The energy above the bulk and electron affinity of sheets that contain tellurium

The table below lists the energy above the bulk and electron affinity of 11 sheets that contain tellurium, all calculated with PBE+D3(BJ) in VASP.

\begin{tabular}{lrrr}
\hline
crystal & form & energy above the bulk (J/m²) & electron affinity (eV) \\
\hline
MnBiSbTe4 & single layer & 0.46 & 4.049 \\
InCuTe2 & 3 layers & 0.48 & 4.073 \\
Sb2Te2O & 2 layers & 0.59 & 4.107 \\
BiSb5Te9 & single layer & 0.46 & 4.187 \\
SbAsTe2Se & 2 layers & 0.47 & 4.199 \\
Sb4Te5Se & single layer & 0.45 & 4.245 \\
In8Te2Se5S & single layer & 0.30 & 4.303 \\
Bi2Sb4Te7Se2 & single layer & 0.44 & 4.355 \\
Bi4Sb2Te9 & 2 layers & 0.45 & 4.380 \\
Bi4Te4SeS & 2 layers & 0.43 & 4.560 \\
Sc4Te3Se3 & 2 layers & 0.42 & 4.926 \\
\hline
\end{tabular}

No crystal in the table exceeds the electron affinity of Sc4Te3Se3, at 4.926 eV, and none falls below that of MnBiSbTe4, at 4.049 eV. Here electron affinity and energy above the bulk pull in opposite directions. Where the electron affinity is larger, the energy above the bulk is usually lower. Sb2Te2O and MnBiSbTe4 go against this trend. Sb2Te2O has the larger electron affinity (4.107 eV against 4.049 eV), yet its energy above the bulk is higher, at 0.59 J/m² against 0.46 J/m². Among the 6 crystals that contain selenium, the mean electron affinity is 4.431 eV. The remaining crystals average 4.159 eV.